Lattice parameter b and minimum optical phonon frequency of crystals of space group C2/m that contain sulfur

The table lists lattice parameter b and minimum optical phonon frequency for 8 crystals of space group C2/m that contain sulfur, calculated with PET-OMat-S+D3(BJ) in UPET.

| crystal | b (Å) | min. optical phonon at Γ (cm⁻¹) |
|---|---|---|
| Ag2BiPS4 | 3.77 | -260.1 |
| Ag2BiAsS4 | 3.85 | -146.9 |
| VSn4S10 | 3.60 | -77.0 |
| Ag2BiSbS4 | 3.97 | -69.0 |
| BiSeS | 4.06 | 12.1 |
| SbSeS | 3.97 | 27.6 |
| Sn3Se4S2 | 3.79 | 55.7 |
| PtSnSe2S2 | 3.68 | 79.2 |

No consistent trend links lattice parameter b and minimum optical phonon frequency in these data. If the table is split, the 4 crystals that contain selenium come to a mean minimum optical phonon frequency of 43.6 cm⁻¹, the rest to -138.2 cm⁻¹.

A negative frequency in this table stands for an imaginary frequency, so the structure is not stable in this form.